Results for crystals of four elements: elastic constant C11, Poisson's ratio and elastic constant C12

We calculated elastic constant C11, Poisson's ratio and elastic constant C12 for 14 crystals of four elements. The runs used PBE in Quantum ESPRESSO. Results are in the table.

| crystal | structure | C11 (GPa) | Poisson's ratio | C12 (GPa) |
|---|---|---|---|---|
| ScGaInN3 | P3m1 | 344.3 | 0.29 | 130 |
| Ba2AlSbO6 | P4/mmm | 257.3 | 0.21 | 89 |
| Sr2CaMoO6 | Fm-3m | 236.2 | 0.37 | 55 |
| Ba2TiPbO6 | Fm-3m | 235.4 | 0.25 | 78 |
| Ba2ZrPbO6 | Fm-3m | 233.7 | 0.26 | 74 |
| Sr2ZrPbO6 | P4/mmm | 222.1 | 0.27 | 102 |
| YAl2InN4 | P-42m | 189.9 | 0.33 | 120 |
| Cd4SiSnO8 | F-43m | 176.5 | 0.38 | 114 |
| ScZnAlPd | F-43m | 129.3 | 0.36 | 99 |
| Sr6BiPN2 | Fm-3m | 100.8 | 0.17 | 17 |
| Mg2ZnCdS4 | I-42m | 75.7 | 0.33 | 50 |
| NaLaSbI | P4/mmm | 63.7 | 0.26 | 36 |
| KScPBr | R3m | 62.7 | 0.28 | 26 |
| Cs2Rb2PCl | R-3m | 17.0 | 0.27 | 7 |

- ScGaInN3 has the highest elastic constant C12 in the table, at 130 GPa. Cs2Rb2PCl has the lowest, at 7 GPa.
- Sorting by elastic constant C12 roughly sorts by elastic constant C11 too. A higher elastic constant C12 mostly means a higher elastic constant C11.
- Cd4SiSnO8 and Sr2CaMoO6 go against this. Cd4SiSnO8 has the higher elastic constant C12 (114 GPa against 55 GPa), yet its elastic constant C11 is lower: 176.5 GPa against 236.2 GPa.
- Mean elastic constant C12: 17 GPa for the 3 crystals that contain phosphorus, 86 GPa for the rest.